# Comparing maximum shift of a host atom and defect formation energy across point defects in crystals that contain ruthenium

Each row of the table is one of 15 point defects in crystals that contain ruthenium. The columns hold maximum shift of a host atom and defect formation energy, and these were computed in VASP with r2SCAN.

| crystal | crystal structure | defect | max. shift of a host atom (Å) | defect formation energy (eV) |
|---|---|---|---|---|
| Ir3RuO8 | Immm | O vacancy (site 1 of 3), cell of 23 atoms | 0.19 | 3.791 |
| RuC2 | Pmmn | C vacancy, cell of 23 atoms | 1.11 | 2.813 |
| Ru3Sb | Cu3Au type | Ru-on-Sb antisite, cell of 32 atoms | 0.09 | -2.188 |
| TiNbAl2Ru4 | P4/mmm | Nb vacancy, cell of 31 atoms | 0.05 | 5.103 |
| MgRuN2 | R3m | N vacancy (next to 1 Mg and 3 Ru), cell of 27 atoms | 0.49 | 0.683 |
| RuReB4 | P-6m2 | Re vacancy, cell of 23 atoms | 0.05 | 6.052 |
| Al2Ru | Fddd | Li interstitial, cell of 25 atoms | 0.33 | 4.730 |
| NiRu | R-3m | Ru vacancy, cell of 31 atoms | 0.07 | 1.545 |
| RuWO4 | Cmmm | Ru-on-W antisite, cell of 24 atoms | 0.13 | 2.413 |
| RuGeS | Pmn2_1 | Ge vacancy, cell of 23 atoms | 0.13 | 3.170 |
| RuTe2 | Pa-3 | Ru vacancy, cell of 23 atoms | 0.05 | 1.329 |
| Ru | hcp | Ru interstitial, cell of 37 atoms | 0.37 | 10.069 |
| RuAs2 | Pnnm | As-on-Ru antisite, cell of 24 atoms | 0.16 | 5.063 |
| RuGe | CsCl type | Ge-on-Ru antisite, cell of 32 atoms | 0.07 | 4.120 |
| Mg2Ga3Ru | R-3m | Ga-on-Ru antisite, cell of 24 atoms | 0.07 | 2.151 |

Put the defect formation energy column next to the maximum shift of a host atom column and no pattern appears. In this set there is no clear link between them. For the defect formation energy, the two ends of the range are the Ru interstitial in Ru and the Ru-on-Sb antisite in Ru3Sb. The Ru interstitial in Ru sits at the top with 10.069 eV, and the Ru-on-Sb antisite in Ru3Sb sits at the bottom with -2.188 eV.